Effective electron mass, refractive index and effective hole mass in a set of crystals that contain oxygen

This section reports calculated values of the effective electron mass, refractive index and effective hole mass for 8 crystals that contain oxygen. All calculations were carried out in VASP at the PBE+D3(BJ) level.

```
crystal     structure  electron mass (mₑ)  long-wavelength refractive index  hole mass (mₑ)
Bi3SbBr4O4       I4mm                 0.4                               2.6            2.82
CdMoTeO6      P-42_1m                 1.6                               2.2            1.85
Bi4Br3ClO4       I4mm                 0.4                               2.6            1.11
Sb2AsPO8           Pm                 0.8                               2.0            0.77
SnO            Pmn2_1                 0.3                               2.7            0.91
ZnSn3O4          I4mm                 0.3                               2.7            1.18
LiS2ClO2         Imm2                 2.1                               1.8            1.54
ZnSn3O4          Pmm2                 0.5                               2.7            0.66
```

The 3 crystals that contain tin have a mean refractive index of 2.7, compared with 2.2 for the remaining ones. Ordering the crystals by effective electron mass shows that the refractive index mostly runs the other way. Those with a larger effective electron mass usually have a lower refractive index. The trend does not hold for all pairs. The effective electron mass of ZnSn3O4 (Pmm2) is larger than that of Bi3SbBr4O4 (0.5 mₑ against 0.4 mₑ), but its refractive index is higher (2.7 against 2.6).